**Crystals of space group Cmmm: calculated formation energy and effective electron mass**

The following table gives the formation energy and effective electron mass of 10 crystals of space group Cmmm, as calculated with PBE in GPAW.

```
crystal       formation energy (eV/atom)  electron mass (mₑ)
Sr3PbF8                           −3.527                 1.0
Ba2SrZrTi2O9                      −3.133                 0.7
Ba2SrTi3O9                        −3.075                 0.6
MgZnF4                            −2.900                 0.5
Zr2SiGeO8                         −2.615                 0.4
MgNiF4                            −2.590                 2.2
TaAsO4                            −1.920                 0.4
TiTeO4                            −1.856                 0.4
MnGeO4                            −1.603                 0.4
MgZnSe2                           −0.940                 0.2
```

In most cases, a larger effective electron mass was accompanied by a lower formation energy. A comparison of MgNiF4 and Ba2SrTi3O9 gave a contrary result: MgNiF4 had a larger effective electron mass (2.2 mₑ, against 0.6 mₑ for Ba2SrTi3O9), but its formation energy was higher (−2.590 eV/atom, against −3.075 eV/atom). A mean formation energy of −3.245 eV/atom was found for the 3 crystals that contain strontium, and one of −2.061 eV/atom for the rest.